Calculated bulk modulus and Young's modulus for crystals of space group Pmmn

I calculated the bulk modulus and Young's modulus of 10 crystals of space group Pmmn with SevenNet-l3i5 in SevenNet 0.13.0, and the results are in the table below.

```
crystal,bulk modulus (GPa),Young's modulus (GPa)
TaNbC2,311.3,413.4
RhRu3,285.5,205.6
HfNbC2,264.6,413.1
HfTiC2,240.8,419.3
Hf2SiSnO8,211.3,275.0
Ni3Pd,192.2,146.4
NiPd,183.4,176.5
CoPdSi2,98.5,94.3
BaSrCuO3,87.0,115.4
Ta3AgO8,68.4,51.4
```

Of all the crystals here, TaNbC2 has the highest bulk modulus (311.3 GPa), while Ta3AgO8 has the lowest (68.4 GPa). There is a general tendency for the Young's modulus and the bulk modulus to rise together, though not in every case. HfTiC2 and RhRu3 go against this. The Young's modulus of HfTiC2 is higher (419.3 GPa against 205.6 GPa), but its bulk modulus is lower than that of RhRu3 (240.8 GPa against 285.5 GPa). On average, the bulk modulus is 272.2 GPa for the 3 crystals that contain carbon and 160.9 GPa for the remaining ones.